## Calculated band gaps for crystals that contain barium

This entry gives band gaps for 7 crystals that contain barium. The values come from LDA+U calculations in SIESTA. Before these calculations, all structures had been relaxed with PBEsol. The column for mean atomic mass is not computed. It is taken from the chemical formula.

\begin{tabular}{lrrr}
\hline
crystal & structure & mean atomic mass (u) & band gap (eV) \\
\hline
BaMnO3 & P6\_3cm & 48.05 & 1.50 \\
BaCaTi2O6 & P4/mmm & 36.91 & 2.04 \\
BaTi2PbO6 & P4/mmm & 53.63 & 2.11 \\
BaTi2PbO6 & I4mm & 53.63 & 2.21 \\
BaSrZrTiO6 & Pmm2 & 46.00 & 2.68 \\
BaSrHfTiO6 & F-43m & 54.73 & 2.71 \\
BaZr2PbO6 & I4mm & 62.30 & 3.22 \\
\hline
\end{tabular}

- BaZr2PbO6 has the largest band gap in the table, 3.22 eV. BaMnO3 has the smallest band gap, 1.50 eV.
- There is a tendency here. Crystals with a higher mean atomic mass usually have a larger band gap.
- BaTi2PbO6 (P4/mmm) goes against this: its mean atomic mass is higher than that of BaSrZrTiO6 (53.63 u against 46.00 u), yet its band gap is smaller (2.11 eV against 2.68 eV).